# Films that contain cadmium: band gap, ionisation energy and electron affinity

The band gap, ionisation energy and electron affinity shown here for 8 films that contain cadmium were not measured but calculated, with LAK as implemented in VASP. Before these calculations, the structures were relaxed with PBE.

| crystal | crystal structure | film | band gap (eV) | ionisation energy (eV) | electron affinity (eV) |
|---|---|---|---|---|---|
| MgCd4TeS4(100) | I-4m2 | 8.6 Å | 1.550 | 5.5 | 3.9 |
| CdTe(110) | zinc blende | 9.4 Å | 1.816 | 5.5 | 3.7 |
| CdSe(110) | zinc blende | 11.0 Å | 1.776 | 6.1 | 4.3 |
| Cd4HgS5(100) | I-4m2 | 6.3 Å | 1.855 | 6.1 | 4.3 |
| CdHgS2(11-20) | – | 8 Å, S at the surface | 1.581 | 6.2 | 4.6 |
| Cd3Se2S(110) | Cmc2_1 | 4.2 Å | 2.603 | 6.3 | 3.7 |
| Mg4CdSe5(11-20) | R3m | 8.5 Å | 2.930 | 6.4 | 3.5 |
| MgCdSeS(11-20) | R3m | 8.4 Å | 2.830 | 6.6 | 3.7 |

Of the crystals in the table, Mg4CdSe5(11-20) had the largest band gap, at 2.930 eV, and MgCd4TeS4(100) the smallest, at 1.550 eV. In most cases, a higher ionisation energy was accompanied by a larger band gap. A comparison of CdHgS2(11-20) and CdTe(110) gave a contrary result: CdHgS2(11-20) had a higher ionisation energy (6.2 eV, against 5.5 eV for CdTe(110)), but its band gap was smaller (1.581 eV, against 1.816 eV). A mean band gap of 2.535 eV was found for the 4 crystals that contain selenium, and one of 1.700 eV for the rest.